**Point defects in crystals that contain lead compared by maximum shift of a host atom and outward shift of the neighbours**

For 11 point defects in crystals that contain lead the table gives maximum shift of a host atom and outward shift of the neighbours. The numbers were calculated with r2SCAN, run in VASP.

| crystal | crystal structure | defect | max. shift of a host atom (Å) | mean outward shift of neighbours (Å) |
|---|---|---|---|---|
| CdPb4Te4S | R3m | Te-on-Pb antisite (site 2 of 4), cell of 30 atoms | 0.61 | -0.01 |
| Na2MgPb | P6_3/mmc | Na vacancy, cell of 31 atoms | 0.55 | -0.16 |
| PbBiSbO6 | P312 | O vacancy, cell of 26 atoms | 0.53 | 0.07 |
| HfTi4Pb5O15 | Cm | Ti-on-Pb antisite (site 2 of 5), cell of 25 atoms | 0.52 | -0.06 |
| Ti2SnPb3O9 | P4mm | Ti vacancy (site 2 of 2), cell of 29 atoms | 0.36 | 0.13 |
| PbS | rock salt | S-on-Pb antisite, cell of 32 atoms | 0.28 | 0.04 |
| CaTi2PbO6 | P4mm | Ca-on-Ti antisite (site 2 of 2), cell of 40 atoms | 0.26 | 0.20 |
| LiPb | CsCl type | Pb vacancy, cell of 31 atoms | 0.16 | -0.16 |
| Lu2Pd2Pb | P4/mbm | Pd vacancy, cell of 29 atoms | 0.13 | -0.03 |
| Pb2TeSe | P4mm | Pb vacancy (next to 4 Se and 2 Te), cell of 31 atoms | 0.13 | 0.06 |
| Rb2PbCl6 | Fm-3m | Rb vacancy, cell of 35 atoms | 0.08 | 0.08 |

Looking at maximum shift of a host atom, the range runs from 0.08 Å for the Rb vacancy in Rb2PbCl6 up to 0.61 Å for the Te-on-Pb antisite in CdPb4Te4S. In this table, outward shift of the neighbours and maximum shift of a host atom show no clear relation.